### Computed surface energy, mean nearest-neighbour distance and work function for a set of films with (001) faces

The following table reports the surface energy, mean nearest-neighbour distance and work function of 10 films with (001) faces. All values were computed at the PBEsol level with Quantum ESPRESSO 7.5.

| crystal | crystal structure | film | surface energy (J/m²) | mean nearest-neighbour distance (Å) | work function (eV) |
|---|---|---|---|---|---|
| HfNb2CN2(001) | Immm | 18.8 Å | 2.32 | 2.1671 | 3.349 |
| Pd(001) | fcc | 5.8 Å | 1.93 | 2.7212 | 5.254 |
| IrO2(001) | I4_1/amd | 9.6 Å | 1.48 | 1.9671 | 5.032 |
| NiAs2(001) | Pnnm | 8.8 Å | 1.25 | 2.2774 | 4.869 |
| YSb(001) | rock salt | 6.1 Å | 0.63 | 3.0465 | 3.990 |
| ZrC(001) | rock salt | 9.3 Å | 1.85 | 2.2842 | 4.031 |
| Mn2Co(001) | Fmmm | 6.0 Å | 3.35 | 2.3897 | 5.085 |
| Ru2SiGe(001) | P2_1 | 14.3 Å | 2.46 | 2.3957 | 4.632 |
| LaMg2Ni(001) | Cmcm | 12.4 Å | 1.01 | 2.7346 | 3.289 |
| GaInS3(001) | C2/m | 14.0 Å | 0.70 | 2.3406 | 5.623 |

The mean nearest-neighbour distance ranges from 1.9671 Å for IrO2(001) to 3.0465 Å for YSb(001). No clear relation between the surface energy and the mean nearest-neighbour distance is apparent in these data.